This table holds calculated layer spacing, mean nearest-neighbour distance and minimum direct gap for 8 sheets that contain tellurium, obtained with rev-vdW-DF2 in Quantum ESPRESSO 7.5.

```
crystal,form,layer spacing (Å),mean nearest-neighbour distance (Å),minimum direct gap (eV)
SnSb2Te4,2 layers,13.86,3.0779,0.36
Ge2Bi3SbTe8,2 layers,13.83,3.0122,0.57
Sc2Te2Se,2 layers,9.86,2.8275,0.93
SnTe,2 layers,8.36,2.9571,0.32
WTe2,"parallel, Te over W",7.14,2.7357,1.05
MoTe2,"parallel, Te over Mo",7.11,2.7319,1.04
Mo3TeSe5,2 layers,6.67,2.5556,1.20
Pd2TeSe3,2 layers,3.80,2.4851,0.84
```

As a tendency, crystals with a larger mean nearest-neighbour distance showed a smaller minimum direct gap. A counterexample was WTe2 compared with Pd2TeSe3. Its mean nearest-neighbour distance of 2.7357 Å exceeded the 2.4851 Å of Pd2TeSe3, but its minimum direct gap of 1.05 eV was larger than the 0.84 eV of Pd2TeSe3. Averaged over the 3 crystals that contain selenium, the minimum direct gap was 0.99 eV, compared with 0.67 eV for the others. Mo3TeSe5 had the largest minimum direct gap, 1.20 eV, and SnTe the smallest, 0.32 eV.